## On the distance to the site's neighbours, maximum atomic spin moment and substitution energy of gallium-doped crystals

The table below lists the distance to the site's neighbours, maximum atomic spin moment and substitution energy of 8 gallium-doped crystals. All values were calculated with PBE in VASP 6.6.1.

```
crystal,crystal structure,defect,mean distance to neighbours (Å),max. spin moment of an atom (μB),substitution energy (eV)
Ba2SnO4,Pbam,"Ga-doped, cell of 28 atoms",2.369,0.3,0.9
CdI2,–,"Ga-doped, sheet, cell of 36 atoms",3.022,0.3,0.9
Sn2Se3S,–,"Ga-doped, sheet, cell of 36 atoms",2.644,0.1,0.7
Co3S4,Fd-3m,"Ga-doped, cell of 28 atoms",2.312,0.7,-0.1
TiSnO4,I-4m2,"Ga-doped, cell of 30 atoms",2.098,0.2,1.2
Si3GeO8,P-4,"Ga-doped, cell of 24 atoms",1.843,0.4,5.7
Si3Ge3N8,R3,"Ga-doped, cell of 28 atoms",1.943,0.1,2.7
SiO2,R32,"Ga-doped, cell of 27 atoms",1.842,0.2,5.6
```

- The distance to the site's neighbours is largest for Ga-doped CdI2 (3.022 Å). It is smallest for Ga-doped SiO2 (1.842 Å).
- The substitution energy mostly falls as the distance to the site's neighbours rises.
- Compare Ga-doped CdI2 with Ga-doped Co3S4. The distance to the site's neighbours is 3.022 Å for Ga-doped CdI2 and 2.312 Å for Ga-doped Co3S4. The substitution energy, however, is 0.9 eV for Ga-doped CdI2 and −0.1 eV for Ga-doped Co3S4, so it is higher for Ga-doped CdI2.
- For the 3 crystals that contain silicon, the mean distance to the site's neighbours is 1.876 Å. It is 2.489 Å for all other crystals.

The defects are neutral. Their energies refer to atoms exchanged with the pure elements.